## Computed degree of spin polarisation near the Fermi level and Fermi velocity, crystals of two elements

The table lists degree of spin polarisation near the Fermi level and Fermi velocity for 6 crystals of two elements, calculated with PBEsol in CP2K. Mean atomic mass comes from the formula alone, not from the calculations.

```
crystal           degree of spin polarisation (%)  mean atomic mass (u)  mean Fermi velocity (×10⁵ m/s)
Fe2Ni (I4/mmm)                              31.62                    57                           3.837
Mn3Al (I4/mmm)                              51.36                    48                           2.728
CoCu3 (Cmmm)                                55.00                    62                           3.358
CoCu (R-3m)                                 65.34                    61                           3.679
FePd (R-3m)                                 67.69                    81                           3.874
CoPt (CsCl type)                            86.82                   127                           2.454
```

Crystals with a higher mean atomic mass mostly have a higher degree of spin polarisation near the Fermi level. Not every pair follows this. For Fe2Ni the mean atomic mass is 57 u, for Mn3Al it is 48 u, yet the degree of spin polarisation near the Fermi level of Fe2Ni, at 31.62 %, is lower than the 51.36 % of Mn3Al.

CoPt has the highest degree of spin polarisation near the Fermi level (86.82 %), Fe2Ni the lowest (31.62 %). The 3 crystals that contain cobalt have a mean degree of spin polarisation near the Fermi level of 69.05 %. The others average 50.22 %.